### Crystals with the rock-salt structure that contain selenium: band gap and volume per atom

Using SIESTA 5.4.2 at the vdW-DF-C09 level, we calculated the band gap and volume per atom of 7 crystals with the rock-salt structure that contain selenium. The values are listed below. No calculation was needed for the mean atomic mass, which is obtained from the formula.

```
crystal	band gap (eV)	volume per atom (Å³)	mean atomic mass (u)
CaSe	2.14	25.33	60
BaSe	2.22	35.39	108
GaSe	0.00	20.85	74
ScSe	0.00	19.97	62
CdSe	0.00	22.58	96
BiSe	0.00	28.87	144
PbSe	0.40	29.05	143
```

The volume per atom and the band gap broadly move together. A crystal with a larger volume per atom will usually have a larger band gap, though not always. Compare BiSe with CaSe: BiSe has the larger volume per atom (28.87 Å³ against 25.33 Å³) but the smaller band gap (0.00 eV against 2.14 eV). Of the crystals in the table, BaSe has the largest volume per atom (35.39 Å³) and ScSe the smallest volume per atom (19.97 Å³).